Using UPET 0.3.1 with PET-OMat-S+D3(BJ), we calculated the volume per atom and density of 15 crystals of space group P-3m1, and the results are collected in the table. Unlike the other columns, the mean atomic mass comes directly from the formula, not from calculation.

| crystal | volume per atom (Å³) | density (g/cm³) | mean atomic mass (u) |
|---|---|---|---|
| CaH2O2 | 10.6 | 2.3 | 15 |
| SrMg2P2 | 22.5 | 2.9 | 40 |
| MgBe2N2 | 7.5 | 3.1 | 14 |
| SrMg2As2 | 24.4 | 3.9 | 57 |
| ZrSeS | 23.1 | 4.9 | 67 |
| InF3 | 13.2 | 5.4 | 43 |
| LuScAl2O6 | 10.8 | 5.7 | 37 |
| CaMg2Bi2 | 29.3 | 5.7 | 101 |
| ZrSnSe4 | 25.1 | 5.8 | 88 |
| La2SO2 | 19.4 | 5.9 | 68 |
| Zr3HfSe8 | 24.4 | 6.2 | 90 |
| BaPb2P2 | 30.0 | 6.8 | 123 |
| AlIn2N3 | 11.2 | 7.4 | 50 |
| W2TeSe3 | 21.0 | 9.6 | 122 |
| Lu2O3 | 12.4 | 10.7 | 80 |

Among all entries, Lu2O3 shows the highest density (10.7 g/cm³) and CaH2O2 the lowest (2.3 g/cm³). Sorting by mean atomic mass shows a tendency: the higher the mean atomic mass, the higher the density, with some departures. For CaMg2Bi2 (mean atomic mass 101 u, density 5.7 g/cm³) and AlIn2N3 (mean atomic mass 50 u, density 7.4 g/cm³), the tendency fails: the higher mean atomic mass belongs to CaMg2Bi2, yet its density is lower. For CaMg2Bi2, the heavier atoms do not make it the denser crystal. Each atom occupies 29.3 Å³, compared with 11.2 Å³ for AlIn2N3, and density is mean atomic mass divided by volume per atom. That settles which of the two is less dense. Mean density: 3.9 g/cm³ for the 4 crystals that contain magnesium, 6.4 g/cm³ for the others.